**Calculated formation energy, band gap and mean nearest-neighbour distance of crystals that contain scandium**

Table contents: formation energy, band gap and mean nearest-neighbour distance of 11 crystals that contain scandium, from PBEsol calculations performed with Quantum ESPRESSO. As is usual for PBEsol, the calculated band gaps are expected to fall below measured ones.

| crystal | structure | formation energy (eV/atom) | band gap (eV) | mean nearest-neighbour distance (Å) |
|---|---|---|---|---|
| YSc5N6 | P4/mmm | -2.023 | 0.0 | 2.21 |
| LaYScBiO6 | Pm | -2.829 | 2.0 | 2.13 |
| Sc3AlN4 | C2/m | -1.864 | 0.2 | 2.16 |
| ScAlN2 | Fd-3m | -1.664 | 0.8 | 2.11 |
| Sc3AlO6 | R3 | -3.460 | 4.4 | 1.97 |
| ScTi7 | P-6m2 | 0.026 | 0.0 | 2.86 |
| La2ScIn9 | P-3m1 | -0.460 | 0.0 | 3.19 |
| Sc2GaN3 | P-6m2 | -1.369 | 0.9 | 2.08 |
| ScAg4 | I4/m | -0.238 | 0.0 | 2.88 |
| ScInS2 | R3m | -1.347 | 0.0 | 2.69 |
| Sc5NiN6 | P-3m1 | -1.645 | 0.0 | 2.18 |

Among the listed crystals, mean nearest-neighbour distance is largest for La2ScIn9 (3.19 Å) and smallest for Sc3AlO6 (1.97 Å). A larger mean nearest-neighbour distance is mostly accompanied by a smaller band gap. Compared with ScAlN2, LaYScBiO6 has a larger mean nearest-neighbour distance (2.13 Å against 2.11 Å), while its band gap is larger (2.0 eV against 0.8 eV). For LaYScBiO6 and Sc3AlN4, mean nearest-neighbour distance agrees closely (2.13 Å against 2.16 Å), but band gap does not (2.0 eV against 0.2 eV).